Below you will find 8 single layers. Their electron affinity and mean nearest-neighbour distance were calculated with rSCAN, and VASP was the program used.

```
crystal   electron affinity (eV)  mean nearest-neighbour distance (Å)
AlSb                         4.0                               2.5533
PbI2                         3.9                               3.2584
AlP                          2.8                               2.2582
AlAs                         3.5                               2.3401
ZnCl2                        2.9                               2.4596
AlN                          2.2                               1.7906
Mg2BrCl3                     2.7                               2.4751
GaInSe2                      5.0                               2.5625
```

Looking down the column, PbI2 has the largest mean nearest-neighbour distance in the table (3.2584 Å), while AlN has the smallest (1.7906 Å). One trend stands out: when the mean nearest-neighbour distance is larger, the electron affinity is in most cases larger too. Exceptions do occur, such as Mg2BrCl3 compared with AlAs. With 2.4751 Å against 2.3401 Å, Mg2BrCl3 has the larger mean nearest-neighbour distance, but its electron affinity (2.7 eV) is smaller than that of AlAs (3.5 eV).